**Exercise on films that contain aluminium: band gap, electron affinity and ionisation energy**

The table below lists the band gap, electron affinity and ionisation energy of 11 films that contain aluminium, all calculated with PBE in Quantum ESPRESSO.

```
crystal	crystal structure	film	band gap (eV)	electron affinity (eV)	ionisation energy (eV)
CaAl2SiPb(11-20)	P3m1	8.7 Å	0.2	3.5	3.70
Sc2AlInN4(11-20)	P3m1	3.5 Å	1.8	2.7	4.46
Al4C3(11-20)	R-3m	6.7 Å	1.5	3.3	4.74
YAl2InN4(11-20)	P3m1	6.8 Å	1.4	3.0	4.45
AlCuS2(110)	I-42d	9.4 Å	1.5	4.0	5.54
Al2GaAs2P(010)	–	12 Å, P at the surface	1.1	4.2	5.25
AlGaIn2N4(010)	Cm	6.7 Å	1.0	4.5	5.46
Al3Ga2As5(100)	–	8 Å, As at the surface	1.2	4.0	5.19
Al4GaAs5(11-20)	R3m	6.1 Å	0.3	4.9	5.28
Al2Ga2AsP3(11-20)	R3m	5.9 Å	0.5	5.0	5.48
Al2InN3(110)	Cmc2_1	14.7 Å	1.6	3.7	5.38
```

Of the crystals in the table, AlCuS2(110) has the highest ionisation energy, 5.54 eV, and CaAl2SiPb(11-20) has the lowest, 3.70 eV. Crystals with a higher ionisation energy mostly have a larger electron affinity as well, although this is a tendency rather than a strict rule. AlCuS2(110) and Al4GaAs5(11-20) go against this. The ionisation energy is higher for AlCuS2(110) (5.54 eV) than for Al4GaAs5(11-20) (5.28 eV), whereas the electron affinity of AlCuS2(110), 4.0 eV, is smaller than that of Al4GaAs5(11-20), 4.9 eV. AlCuS2(110) (5.54 eV) and Al2Ga2AsP3(11-20) (5.48 eV) are close in ionisation energy, yet they stand well apart in electron affinity, at 4.0 eV and 5.0 eV.